Lattice parameter a, effective hole mass and minimum direct gap for a set of crystals of space group P3m1 that contain phosphorus

The table lists the lattice parameter a, effective hole mass and minimum direct gap of 12 crystals of space group P3m1 that contain phosphorus, calculated with r2SCAN in GPAW 26.7.0.

| crystal | a (Å) | hole mass (mₑ) | minimum direct gap (eV) |
|---|---|---|---|
| Al3AsP2 | 3.9229 | 0.334 | 2.9 |
| AlInP2 | 4.0095 | 0.333 | 2.0 |
| InB2PN2 | 3.1340 | 0.319 | 0.5 |
| B2PN | 2.8910 | 0.310 | 1.1 |
| Al6As5P | 3.9951 | 0.294 | 2.5 |
| GaB2P3 | 3.4223 | 0.281 | 1.4 |
| AlGa2P3 | 3.8758 | 0.262 | 2.4 |
| B3AsP2 | 3.2682 | 0.250 | 2.9 |
| AlGa2As2P | 3.9680 | 0.182 | 1.6 |
| AlGeP | 3.9232 | 0.182 | 1.4 |
| Ga5InAs3P3 | 3.9935 | 0.180 | 1.2 |
| Ga6As5P | 3.9926 | 0.140 | 1.1 |

The lattice parameter a ranges from 2.8910 Å for B2PN to 4.0095 Å for AlInP2. Neither a rising nor a falling trend of the lattice parameter a with the effective hole mass can be identified in these data. Among the entries, 4 crystals contain boron. Their mean lattice parameter a is 3.1789 Å, against 3.9601 Å for the rest of the table.